### Table of elastic constant C33, volume per atom and shear modulus for crystals that contain phosphorus

This table reports calculated elastic constant C33, volume per atom and shear modulus for 9 crystals that contain phosphorus. The calculations were made with PET-MAD-S 1.6 in UPET.

```
crystal     structure  C33 (GPa)  volume per atom (Å³)  shear modulus (GPa)
Cs4PCl          P-6m2      18.81                 40.28                 5.57
K4PCl           P-6m2      21.68                 31.29                 6.90
CaCd2SbP         P3m1      82.03                 25.53                26.86
SrPdP        P6_3/mmc      99.38                 21.95                33.64
Ca3Ag3BiP2        P-6     106.80                 21.99                34.54
AlGa3TlP5         R3m     155.39                 21.66                41.91
AlBP2           P-4m2     233.82                 15.78                77.60
MoP           WC type     440.97                 14.42               136.79
B4PN3            P3m1     869.68                  7.13               242.51
```

Where one crystal has a larger volume per atom than another, its elastic constant C33 is in most cases lower. Compared with SrPdP, Ca3Ag3BiP2 has a larger volume per atom, 21.99 Å³ against 21.95 Å³. Its elastic constant C33, however, is higher: 106.80 GPa for Ca3Ag3BiP2 and 99.38 GPa for SrPdP. Cs4PCl has the largest volume per atom in the table, at 40.28 Å³, while B4PN3 has the smallest, at 7.13 Å³.